## Crystals that contain phosphorus: static permittivity and density

This table gives the static permittivity and density of 9 crystals that contain phosphorus as calculated with PBE in Quantum ESPRESSO.

| crystal | structure | static relative permittivity | density (g/cm³) |
|---|---|---|---|
| MgSiP2 | I-42d | 11.2 | 2.24 |
| ScAlP2 | P3m1 | 12.6 | 2.37 |
| GaAlP2 | R3m | 11.6 | 3.16 |
| Al2InP3 | P3m1 | 11.5 | 3.21 |
| Al2AsP | Pmc2_1 | 11.1 | 3.00 |
| Li3P | P6/mmm | 8.0 | 1.09 |
| B4PN3 | P-43m | 8.4 | 3.26 |
| Mg2PBr | P3m1 | 13.3 | 2.83 |
| Al3InP4 | Amm2 | 11.2 | 3.00 |

The density and the static permittivity show no clear relation in this table. The static permittivity spans from 8.0 for Li3P to 13.3 for Mg2PBr.